Below are LDA values of Fermi velocity and density of states near the Fermi level for 8 crystals of two elements, all calculated with FLEUR. Lattice parameters and atomic positions were fixed at the values from a PBE relaxation.

<table>
<tr><th>crystal</th><th>structure</th><th>mean Fermi velocity (×10⁵ m/s)</th><th>DOS within 0.2 eV of the Fermi level (states/eV per atom)</th></tr>
<tr><td>MnFe3</td><td>P4/mmm</td><td>2.311</td><td>1.295</td></tr>
<tr><td>GaP</td><td>rock salt</td><td>8.277</td><td>0.559</td></tr>
<tr><td>InBi</td><td>CsCl type</td><td>10.828</td><td>0.623</td></tr>
<tr><td>CuSn</td><td>NiAs type</td><td>11.045</td><td>0.333</td></tr>
<tr><td>TaMo</td><td>Cmmm</td><td>6.606</td><td>0.710</td></tr>
<tr><td>HfSi2</td><td>I4/mmm</td><td>5.213</td><td>0.705</td></tr>
<tr><td>ZrGa3</td><td>I4/mmm</td><td>7.151</td><td>0.293</td></tr>
<tr><td>MgCd3</td><td>R-3m</td><td>10.549</td><td>0.356</td></tr>
</table>

A higher density of states near the Fermi level mostly goes with a lower Fermi velocity, though not in every case. The trend does not hold for InBi and ZrGa3, among others: InBi has the higher density of states near the Fermi level of the two (0.623 states/eV per atom against 0.293 states/eV per atom) but a higher Fermi velocity (10.828 ×10⁵ m/s against 7.151 ×10⁵ m/s). The Fermi velocity is highest for CuSn, at 11.045 ×10⁵ m/s, and lowest for MnFe3, at 2.311 ×10⁵ m/s.